### Computed net spin moment per atom and formation energy for crystals that contain sulfur

The values below are calculated with PBE in Quantum ESPRESSO and cover the net spin moment per atom and formation energy of 6 crystals that contain sulfur. The mean atomic mass is fixed by the formula and needs no calculation.

```
crystal,mean atomic mass (u),net moment per atom (μB),formation energy (eV/atom)
NiPdH4S2O10 (P-1),21.8,0.111,-1.0245
CaFeSO (Cmc2_1),36.0,0.000,-1.6423
VCrS4 (I-4),38.5,0.500,-0.5165
CrS2 (I-42d),38.7,0.667,-0.3743
HfV3S4O4 (Cmmm),43.6,0.245,-1.6015
Y2MgTiS6 (P-6m2),44.2,0.020,-1.5631
```

A larger net spin moment per atom largely goes together with a higher formation energy, though not for every pair of crystals. Compared with NiPdH4S2O10, HfV3S4O4 has a larger net spin moment per atom (0.245 μB against 0.111 μB) but a lower formation energy (-1.6015 eV/atom against -1.0245 eV/atom), contrary to the trend. The 3 crystals that contain oxygen have a mean formation energy of -1.4228 eV/atom, and the others one of -0.8180 eV/atom. The results do not reveal which of these crystals can be produced. Several of them remain purely theoretical.